Computed values of mean nearest-neighbour distance and Young's modulus for crystals that contain barium

Listed in the table are the mean nearest-neighbour distance and Young's modulus of 13 crystals that contain barium, computed with PET-OMAD-S using the UPET code. Unlike the other columns, the mean atomic mass needs no calculation of this kind, since it is fixed by the formula.

| crystal | mean atomic mass (u) | mean nearest-neighbour distance (Å) | Young's modulus (GPa) |
|---|---|---|---|
| BaB6 (Pm-3m) | 28.9 | 1.94 | 332.22 |
| BaTaO3 (cubic perovskite) | 73.3 | 2.21 | 244.73 |
| Ba2YTaO6 (Fm-3m) | 64.1 | 2.21 | 200.54 |
| BaPbO3 (cubic perovskite) | 78.5 | 2.33 | 153.74 |
| BaCa2BiN (P4/mmm) | 88.1 | 2.73 | 87.82 |
| BaAlGe (P-6m2) | 79.0 | 2.86 | 81.61 |
| BaZrS3 (Pnma) | 64.9 | 2.63 | 74.57 |
| BaHfInSi2 (Cmmm) | 97.4 | 2.75 | 57.67 |
| BaSe3 (P-42_1m) | 93.6 | 2.64 | 54.11 |
| Ba2Ge5Sn (Amm2) | 94.6 | 2.85 | 51.06 |
| BaSrGa10 (P6/mmm) | 76.8 | 2.82 | 40.37 |
| BaHg (CsCl type) | 169.0 | 3.55 | 35.88 |
| BaCd (CsCl type) | 124.9 | 3.60 | 32.96 |

The Young's modulus ranges from 32.96 GPa for BaCd up to 332.22 GPa for BaB6. A larger mean nearest-neighbour distance and a lower Young's modulus tend to go together in these crystals, even if not every crystal fits the pattern. Look at BaAlGe and BaSe3 to see that the rule is not strict: BaAlGe has a larger mean nearest-neighbour distance (2.86 Å against 2.64 Å), but a higher Young's modulus (81.61 GPa against 54.11 GPa).